The table below lists the bulk modulus, Young's modulus and maximum zone-centre phonon frequency without LO shift of 10 crystals that contain arsenic, all calculated with MACE-MPA-0 in MACE.

```
crystal            bulk modulus (GPa)  Young's modulus (GPa)  max. phonon at Γ, no LO shift (cm⁻¹)
ScRh6AsP3 (P-6)                181.31                 117.99                                396.12
Li4Mn4As3P (Amm2)               68.87                 114.25                                355.55
Ga6AsP5 (C2)                    79.66                 107.97                                358.11
Al3AsP2 (P3m1)                  92.62                 107.37                                430.24
Al2In3As4P (R3m)                62.57                  66.83                                412.19
BaCoPdAs2 (I-4m2)               54.42                  61.70                                195.71
Al2Ga3As4N (R3m)                72.62                  58.76                                518.74
Al2In4Sb3As3 (C2)               48.39                  55.68                                314.70
AlAgAs2P2 (C2)                  39.97                  42.20                                299.31
Mg10AlAs (Amm2)                 43.58                  28.02                                232.13
```

There is a general tendency here: where the bulk modulus is higher, the maximum zone-centre phonon frequency without LO shift is usually higher as well. This does not hold for ScRh6AsP3 and Al2Ga3As4N. The bulk modulus of ScRh6AsP3 is higher (181.31 GPa against 72.62 GPa), but its maximum zone-centre phonon frequency without LO shift of 396.12 cm⁻¹ is lower than the 518.74 cm⁻¹ of Al2Ga3As4N. Of all the entries, Al2Ga3As4N comes out with the highest maximum zone-centre phonon frequency without LO shift (518.74 cm⁻¹) and BaCoPdAs2 with the lowest maximum zone-centre phonon frequency without LO shift (195.71 cm⁻¹).

Bear in mind that such calculations cannot tell us whether each of these crystals can be made, and some exist only on paper.